The surface energy and mean nearest-neighbour distance given here for 13 films with (001) faces were obtained by calculation, with rigid-ion Morse as the method and LAMMPS 22 Jul 2025 as the code.

```
crystal	crystal structure	film	surface energy (J/m²)	mean nearest-neighbour distance (Å)
MgTi2O5(001)	Cmcm	5.0 Å	1.442	1.82
MgSiO3(001)	C2/m	16.5 Å	1.585	1.68
TiO2(001)	Pbcn	9.8 Å	1.730	1.88
CaSnO3(001)	Pnma	8.4 Å	1.777	2.07
SrZrO3(001)	Pnma	11.5 Å	1.861	2.16
TiGeO4(001)	P2_1/c	9.8 Å	1.921	1.85
MgZn2O3(001)	Immm	9.0 Å	1.978	2.03
Mg2ZnO3(001)	Immm	17.9 Å	1.991	2.08
GeSnO4(001)	P2/c	10.1 Å	2.003	1.86
SnO2(001)	Pbcn	10.6 Å	2.025	1.99
LiFeO2(001)	I4_1/amd	4.2 Å	2.180	2.00
Al4GeO8(001)	C2/m	7.6 Å	2.210	1.75
Al2Si2O7(001)	C2/c	13.2 Å	2.387	1.61
```

The largest mean nearest-neighbour distance in this set belongs to SrZrO3(001) (2.16 Å), and the smallest mean nearest-neighbour distance belongs to Al2Si2O7(001) (1.61 Å). The mean nearest-neighbour distance gives little indication of the surface energy here, since the two do not follow each other in any clear way.